Calculated minimum optical phonon frequency, maximum zone-centre phonon frequency without LO shift and band gap of 6 crystals of space group P2_1/m that contain germanium are given below. Method: PBEsol. Program: VASP 6.6.1.

```
crystal   min. optical phonon at Γ (cm⁻¹)  max. phonon at Γ, no LO shift (cm⁻¹)  band gap (eV)
Hf2GeN4                             56.34                                885.75            1.5
CoNiSiGe                           122.30                                411.61            0.0
Ge2SnN4                             76.31                                880.28            1.1
GeSn2N4                             61.83                                831.98            0.5
Ni2SiGe                            127.10                                388.51            0.0
HfTiSiGe                           109.76                                436.83            0.0
```

Mean band gap: 0.0 eV for the 3 crystals that contain silicon, 1.0 eV for the rest. In most cases, the higher the maximum zone-centre phonon frequency without LO shift, the larger the band gap.